For 13 crystals that contain barium, the table gives the volume per atom and band gap as calculated with revTPSS in VASP 6.6.1. The column of mean atomic mass is derived from the formula and is not a result of the calculations.

```
crystal                    mean atomic mass (u)  volume per atom (Å³)  band gap (eV)
BaCaTi2O6 (Amm2)                          36.91                 12.30            2.1
BaTiO3 (Amm2)                             46.64                 12.85            1.9
BaCaRu2O6 (Amm2)                          47.55                 12.48            0.0
Ba2ZrTiO6 (P4/mmm)                        50.97                 13.92            1.9
Ba2TaAlO6 (P4/mmm)                        57.86                 12.91            0.9
Ba2ZrSnO6 (Fm-3m)                         58.06                 14.63            4.2
BaSi2 (P4_132)                            64.50                 25.05            0.0
BaSn2PbO6 (I4mm)                          67.79                 14.04            1.2
BaTaO3 (cubic perovskite)                 73.26                 13.76            0.0
BaO (rock salt)                           76.66                 21.75            2.0
BaSrBrN (R3m)                             79.72                 27.10            1.6
BaPtSi3 (I4mm)                            83.33                 19.21            0.0
Ba3GeO (Pm-3m)                           100.12                 30.73            0.0
```

In the table, Ba3GeO has the largest volume per atom, at 30.73 Å³, and BaCaTi2O6 has the smallest volume per atom, at 12.30 Å³. The mean atomic mass and the volume per atom tend to rise together. BaTaO3 and Ba2ZrSnO6 run against this tendency. BaTaO3 has the higher mean atomic mass, 73.26 u against 58.06 u, but its volume per atom, 13.76 Å³, is smaller than the 14.63 Å³ of Ba2ZrSnO6. Mean volume per atom: 15.94 Å³ for the 10 crystals that contain oxygen, 23.79 Å³ for the rest. Calculations of this kind do not show whether all of these crystals can be made. Some of them exist only on paper.